### Table: minimum direct gap, density and volume per atom, crystals that contain nitrogen

For each of 18 crystals that contain nitrogen, the minimum direct gap, density and volume per atom were calculated with PBE+rVV10L, using VASP 6.6.1, and are entered in the table.

| crystal | minimum direct gap (eV) | density (g/cm³) | volume per atom (Å³) |
|---|---|---|---|
| Si5PbN8 (F-43m) | 2.295 | 5.75 | 9.5 |
| Si5GeN8 (F-43m) | 3.487 | 4.45 | 8.7 |
| YAlInN3 (P3m1) | 1.899 | 6.30 | 12.0 |
| BN (NiAs type) | 5.105 | 3.80 | 5.4 |
| BN (zinc blende) | 8.787 | 3.47 | 5.9 |
| AlN (rock salt) | 5.443 | 4.06 | 8.4 |
| GaAlN2 (R3m) | 2.533 | 4.66 | 11.1 |
| ScAlN2 (P3m1) | 3.164 | 3.32 | 12.5 |
| AlBAsN (R3m) | 0.547 | 4.18 | 12.6 |
| Ge3N4 (I-43d) | 1.704 | 5.66 | 11.5 |
| BN (Fmm2) | 4.490 | 2.20 | 9.4 |
| Sn3N4 (I-43d) | 0.280 | 6.54 | 14.9 |
| InAlN2 (P3m1) | 0.849 | 5.36 | 13.2 |
| HfSiGe4N8 (R3m) | 1.532 | 6.82 | 10.6 |
| LuSbN2F2 (P-4m2) | 0.420 | 7.89 | 12.7 |
| YGaInN3 (P3m1) | 1.232 | 7.04 | 12.4 |
| KMgScN2 (P-4m2) | 2.284 | 2.35 | 19.3 |
| Sc2InN3 (P-3m1) | 2.092 | 5.72 | 11.9 |

Most crystals with a larger minimum direct gap have a lower density, but the trend is not strict. Compare Si5PbN8 with AlBAsN: Si5PbN8 has the larger minimum direct gap (2.295 eV against 0.547 eV) but the higher density (5.75 g/cm³ against 4.18 g/cm³). Si5GeN8 and KMgScN2 also go against the trend. Si5GeN8 has the larger minimum direct gap (3.487 eV against 2.284 eV), yet its density is higher (4.45 g/cm³ against 2.35 g/cm³).